Below, the table shows the volume per atom, elastic constant C33, formation energy and density of 12 crystals that contain chromium, as we calculate them with PET-OMat-S in UPET.

```
crystal,volume per atom (Å³),C33 (GPa),formation energy (eV/atom),density (g/cm³)
Ti2TaCrC2 (P6_3/mmc),12.5,411.0,-0.477,7.84
ZrTiCr2N4 (P4/mmm),10.1,395.2,-1.059,6.13
Cr6AlSiC4 (P-6m2),10.1,364.5,-0.124,5.69
TiVCrN3 (P3m1),9.0,361.1,-1.083,5.91
ZrTi2Cr2N5 (R3m),9.7,345.4,-1.227,6.15
TiCrAlC (P-3m1),12.5,270.2,-0.458,4.60
NbCrSiC (R3m),12.7,267.9,-0.214,6.07
CrCuS2 (R-3m),18.6,263.6,-0.504,4.02
CrFeRh4Ge2 (R-3m),14.0,255.0,-0.271,9.89
Cr4AlGa (P4/nmm),12.7,213.0,-0.078,6.65
Cr4AlPbC2 (P-6m2),12.6,199.0,0.048,7.69
RbCrCuN2 (P-4m2),16.3,111.4,0.002,4.67
```

The elastic constant C33 ranges from 111.4 GPa for RbCrCuN2 up to 411.0 GPa for Ti2TaCrC2. Crystals with a larger volume per atom tend to have a lower elastic constant C33. Compared with ZrTi2Cr2N5, Ti2TaCrC2 goes against the trend. It has a larger volume per atom, 12.5 Å³ instead of 9.7 Å³, and still its elastic constant C33 of 411.0 GPa is higher than the 345.4 GPa of ZrTi2Cr2N5.